Point defects in crystals that contain sulfur: calculated defect formation energy and gap between filled and empty levels

This memo reports the defect formation energy and gap between filled and empty levels of 9 point defects in crystals that contain sulfur. All values were calculated with LDA using GPAW 26.7.0.

| crystal | crystal structure | defect | defect formation energy (eV) | gap between filled and empty levels (eV) |
|---|---|---|---|---|
| HfSeS | – | S vacancy, sheet, cell of 35 atoms | 3.6 | 0.00 |
| AlInS3 | P6_3/mmc | Al vacancy, cell of 29 atoms | 4.7 | 0.00 |
| Ti2Ge2SeS | P4mm | H interstitial, cell of 25 atoms | 1.0 | 0.00 |
| Cd2TeS | P3m1 | Cd vacancy (next to 3 S and 1 Te), cell of 35 atoms | 2.4 | 0.00 |
| GeSnSeS3 | C2/m | Cu interstitial, cell of 25 atoms | -0.6 | 0.00 |
| WS2 | – | W-on-S antisite, sheet, cell of 36 atoms | 5.9 | 0.10 |
| ScBiTeSeS | – | Se vacancy (next to 2 Bi and 1 Sc), sheet, cell of 19 atoms | 1.9 | 0.12 |
| ZrS2 | – | Zr vacancy, sheet, cell of 35 atoms | 7.3 | 0.99 |
| Al2GaInS6 | R3 | In-on-Al antisite (site 1 of 2), cell of 30 atoms | 1.5 | 1.59 |

At 7.3 eV, the defect formation energy of the Zr vacancy in ZrS2 is the highest in this set. That of the Cu interstitial in GeSnSeS3, at -0.6 eV, is the lowest. Within this set of crystals, the defect formation energy shows no evident dependence on the gap between filled and empty levels. A mean defect formation energy of 1.5 eV is obtained for the 4 crystals that contain selenium, against 4.4 eV for all others.